# Calculated band gaps of crystals that contain fluorine

GPAW 26.7.0 calculations at the LDA level were carried out for 9 crystals that contain fluorine, and the resulting band gaps are tabulated below. Structural relaxation was carried out in advance with r2SCAN. The mean atomic mass given in the table is derived from the formula, not from the calculations.

```json
[
  {"crystal": "LiVMnF6", "structure": "P4_2nm", "mean atomic mass (u)": 25.20, "band gap (eV)": 0.000},
  {"crystal": "CaF2", "structure": "Pnma", "mean atomic mass (u)": 26.02, "band gap (eV)": 7.478},
  {"crystal": "Mg3CdF8", "structure": "P2/m", "mean atomic mass (u)": 28.11, "band gap (eV)": 4.579},
  {"crystal": "Mg6CdHgF16", "structure": "C2/m", "mean atomic mass (u)": 31.78, "band gap (eV)": 3.330},
  {"crystal": "HfTiF6", "structure": "Fm-3m", "mean atomic mass (u)": 42.54, "band gap (eV)": 0.000},
  {"crystal": "NaHgF2", "structure": "R-3m", "mean atomic mass (u)": 65.39, "band gap (eV)": 0.000},
  {"crystal": "PbF2", "structure": "Pnma", "mean atomic mass (u)": 81.73, "band gap (eV)": 4.062},
  {"crystal": "Cs2PtBr3F3", "structure": "Fmm2", "mean atomic mass (u)": 84.18, "band gap (eV)": 1.429},
  {"crystal": "AuF", "structure": "I4_1/amd", "mean atomic mass (u)": 107.98, "band gap (eV)": 0.392}
]
```

For these crystals, the mean atomic mass cannot be judged from the band gap, as no clear trend is seen.